# Crystals of space group R-3m that contain oxygen: band gaps

We calculated the band gaps of 9 crystals of space group R-3m that contain oxygen with WC, using GPAW. The results are given in the table. Before these calculations, the structures were relaxed with PBEsol. The mean atomic mass follows directly from the formula and was not calculated.

```
crystal   mean atomic mass (u)  band gap (eV)
InHgO2                    86.9          0.000
InCuO2                    52.6          0.363
MnO                       35.5          0.806
HfTiO4                    48.4          1.516
LaCuO2                    58.6          2.425
BaZnC2O6                  32.3          3.021
RbYO2                     51.6          3.610
LiGaO2                    27.2          4.001
BaMgC2O6                  28.2          4.067
```

BaMgC2O6 has the largest band gap, at 4.067 eV, and InHgO2 the smallest, at 0.000 eV. The band gap tends to be smaller in crystals whose mean atomic mass is higher. The tendency does not hold for LaCuO2 and MnO. Although the mean atomic mass of LaCuO2 is higher (58.6 u against 35.5 u), its band gap is larger (2.425 eV against 0.806 eV). With almost equal mean atomic masses (52.6 u and 51.6 u), InCuO2 and RbYO2 still differ in band gap: 0.363 eV against 3.610 eV.